Computed distance to the site's neighbours, change in volume per atom and density of states near the Fermi level, point defects in crystals that contain palladium

I used the unnamed code with r2SCAN+D3(BJ)-ATM to calculate the distance to the site's neighbours, change in volume per atom and density of states near the Fermi level of the 6 point defects in crystals that contain palladium in this table.

| crystal | crystal structure | defect | mean distance to neighbours (Å) | change in volume (%) | DOS within 0.4 eV of the Fermi level (states/eV per atom) |
|---|---|---|---|---|---|
| Pd | fcc | Re-doped, cell of 27 atoms | 2.71 | -0.210 | 1.452 |
| Ti2Pd | I4/mmm | 5.56% Pt | 2.72 | -0.024 | 0.680 |
| PdBi2 | I4/mmm | As-doped, −1.2% biaxial strain in the (001) plane, cell of 27 atoms | 3.34 | -0.882 | 0.392 |
| Pd3P | Pnma | Te-doped, cell of 32 atoms | 2.61 | 2.872 | 0.357 |
| SrPd2As2 | P4/mmm | 25% In | 2.73 | 6.545 | 0.331 |
| PdPtSi2 | P2_1/m | Ge-doped, −3% biaxial strain in the (010) plane, cell of 32 atoms | 2.62 | 0.407 | 0.212 |

I get the highest density of states near the Fermi level for Re-doped Pd, at 1.452 states/eV per atom, and the lowest density of states near the Fermi level for Ge-doped PdPtSi2, at 0.212 states/eV per atom. On the whole, the change in volume per atom is smaller where the density of states near the Fermi level is higher. An exception is Re-doped Pd: its density of states near the Fermi level is higher than that of As-doped PdBi2 (1.452 states/eV per atom against 0.392 states/eV per atom), yet its change in volume per atom is larger (-0.210 % against -0.882 %).